## Calculated densities of states near the Fermi level of crystals that contain niobium

For this report I calculated the densities of states near the Fermi level of 6 crystals that contain niobium, using PBEsol in the unnamed plane-wave code, and the results are gathered in the table below. The column for mean atomic mass follows from the formula alone and did not need any calculation.

| crystal | structure | DOS within 0.2 eV of the Fermi level (states/eV per atom) | mean atomic mass (u) |
|---|---|---|---|
| TiNbC | P3m1 | 0.967 | 51 |
| TaNb3Ru4 | Cmmm | 0.851 | 108 |
| TaNbCo3Cu3 | P-6m2 | 0.823 | 80 |
| Nb2VRe | P2/m | 0.748 | 106 |
| ZrNbO4 | P4/mmm | 0.717 | 41 |
| HfTa2NbC4 | C2/m | 0.298 | 85 |

The density of states near the Fermi level is highest for TiNbC, at 0.967 states/eV per atom, and lowest for HfTa2NbC4, at 0.298 states/eV per atom. For these crystals, the density of states near the Fermi level and the mean atomic mass seem to vary independently of each other.